### Effective electron mass and density for crystals of three elements

We start from a table of 7 crystals of three elements. For each one it gives the effective electron mass and density, as calculated with r2SCAN+D3(BJ) in VASP.

| crystal | structure | electron mass (mₑ) | density (g/cm³) |
|---|---|---|---|
| K2BrCl | R-3m | 0.412 | 2.463 |
| Si3GeS8 | I-42m | 0.583 | 2.716 |
| GaTeCl | Pnnm | 0.476 | 4.480 |
| Ga4TeSe3 | Cm | 0.170 | 5.130 |
| LiSbSe2 | R-3m | 0.204 | 5.295 |
| Sr2AuP | Heusler | 0.164 | 6.446 |
| MoTeSe | P-3m1 | 0.591 | 7.323 |

For this set, the effective electron mass and the density appear to be unrelated. Looking down the density column, the largest value belongs to MoTeSe (7.323 g/cm³) and the smallest to K2BrCl (2.463 g/cm³).

The effective electron mass is 0.583 mₑ for Si3GeS8 and 0.591 mₑ for MoTeSe, nearly the same. The density, however, is 2.716 g/cm³ for the first and 7.323 g/cm³ for the second. A mean density of 5.916 g/cm³ is found for the 3 crystals that contain selenium, and one of 4.026 g/cm³ for the rest.